We use VASP 6.6.1 with r2SCAN+rVV10 to calculate the density, density of states near the Fermi level, Fermi velocity and mean nearest-neighbour distance of 13 elemental crystals. The table shows the results.

```
crystal	structure	density (g/cm³)	DOS within 0.2 eV of the Fermi level (states/eV per atom)	mean Fermi velocity (×10⁵ m/s)	mean nearest-neighbour distance (Å)
K	bcc	0.872	0.68	9.2	4.590
Al	bcc	2.787	0.39	16.5	2.754
V	bcc	6.405	1.64	4.2	2.579
Te	Pmc2_1	6.484	0.49	11.8	2.934
Cr	bcc	7.744	0.61	5.7	2.438
Fe	bcc	7.988	0.74	4.4	2.471
Nb	bcc	8.498	1.46	5.8	2.868
Co	fcc	9.136	0.65	5.4	2.474
Ni	bcc	9.295	1.10	3.9	2.388
Mo	bcc	10.208	0.57	8.4	2.727
Ag	P6_3/mmc	10.508	0.26	14.2	2.883
Ru	bcc	12.124	1.78	4.0	2.620
Re	fcc	21.035	0.79	7.6	2.750
```

The largest mean nearest-neighbour distance we find is that of K, 4.590 Å, and the smallest mean nearest-neighbour distance is that of Ni, 2.388 Å. As a rule, the table shows a higher Fermi velocity for crystals whose mean nearest-neighbour distance is larger.

Ru does not follow this trend. Its mean nearest-neighbour distance is larger than that of Cr (2.620 Å against 2.438 Å), but its Fermi velocity is lower (4.0 ×10⁵ m/s against 5.7 ×10⁵ m/s). K and Al also break the trend. The mean nearest-neighbour distance of K is larger (4.590 Å versus 2.754 Å), yet K has a lower Fermi velocity, 9.2 ×10⁵ m/s against 16.5 ×10⁵ m/s.